Calculated bulk modulus and Young's modulus are given for 14 crystals that contain platinum, using MACE-MPA-0 as implemented in MACE 0.3.16. As with any such calculation, the results leave open whether all of these crystals can be made. Several exist only on paper.

```
crystal	structure	bulk modulus (GPa)	Young's modulus (GPa)
Cs2PtI6	Fm-3m	9	9.7
La2AlPt4Si2Ge	P4mm	112	91.2
InPt2As	Pmn2_1	133	91.6
Ti3PtSi4	Pm	131	121.2
Pd2PtIrGe4	Pm	137	129.7
MnCoNi3Pt3	P4mm	207	235.6
Al5Ni2CuPtIr	Cm	140	167.2
CoPdPt2Si2Ge2	Pm	161	159.9
ZrTi2PtSi4	Pm	146	141.1
Ni8Pd3Pt	C2/m	195	217.4
Pd3PtSi8	C2/m	152	131.0
Fe3Ni5Pt4	Pmmm	213	240.9
K3PtO2	P4_2/mnm	29	19.6
PtIrSi	half-Heusler	233	229.1
```

Where the Young's modulus is higher, the bulk modulus is usually higher too. For Al5Ni2CuPtIr and Pd3PtSi8, the trend is reversed: 167.2 GPa against 131.0 GPa in Young's modulus, but 140 GPa against 152 GPa in bulk modulus, so the bulk modulus of Al5Ni2CuPtIr is lower.